## Calculated band gaps for crystals that contain lead

VASP 6.6.1 was used with r2SCAN+SOC to calculate band gaps. The calculations cover 6 crystals that contain lead. The table below gives the results. The calculations start from structures that had already been relaxed with LDA. The chemical formula alone gives the mean atomic mass. It is listed for reference, not as a calculated result.

```
crystal          structure  band gap (eV)  mean atomic mass (u)
HfPbO3    cubic perovskite          2.665                    87
SnPbO3    cubic perovskite          2.638                    75
PbZrO3    cubic perovskite          2.618                    69
PbTiO3    cubic perovskite          1.875                    61
Be2Ge2Pb            P4/nmm          0.000                    74
SnPb3                 P3m1          0.000                   185
```

SnPbO3 and Be2Ge2Pb have nearly the same mean atomic mass, 75 u and 74 u. Their band gap differs clearly, with 2.638 eV for SnPbO3 and 0.000 eV for Be2Ge2Pb. The band gap does not follow the mean atomic mass in any clear way here.